The following table holds the net spin moment per atom, volume per atom and density of 8 crystals that contain antimony. The values come from calculations in Quantum ESPRESSO 7.5 with PBE.

| crystal | structure | net moment per atom (μB) | volume per atom (Å³) | density (g/cm³) |
|---|---|---|---|---|
| Mn2PbSb | P-6m2 | 1.631 | 21.356 | 8.530 |
| FeCoSb4 | Fdd2 | 0.165 | 20.392 | 8.168 |
| V3Al3Bi2Sb | C2 | 0.201 | 18.205 | 7.839 |
| LaFe4Sb12 | Im-3 | 0.057 | 22.884 | 7.783 |
| La2CuRuSb4 | P-4m2 | 0.044 | 25.512 | 7.562 |
| CaCoPdSb2 | I-4m2 | 0.000 | 22.176 | 6.724 |
| MnFeSb2O6 | R3 | 0.758 | 13.085 | 5.715 |
| Li3Co2SbO6 | C2/m | 0.500 | 9.790 | 5.038 |

Of all entries, La2CuRuSb4 has the largest volume per atom (25.512 Å³) and Li3Co2SbO6 the smallest volume per atom (9.790 Å³). Across the table, the volume per atom mostly decreases as the net spin moment per atom increases. The tendency does not hold for Mn2PbSb compared with V3Al3Bi2Sb. Although the net spin moment per atom of Mn2PbSb is larger, at 1.631 μB against 0.201 μB, its volume per atom of 21.356 Å³ is larger than the 18.205 Å³ of V3Al3Bi2Sb.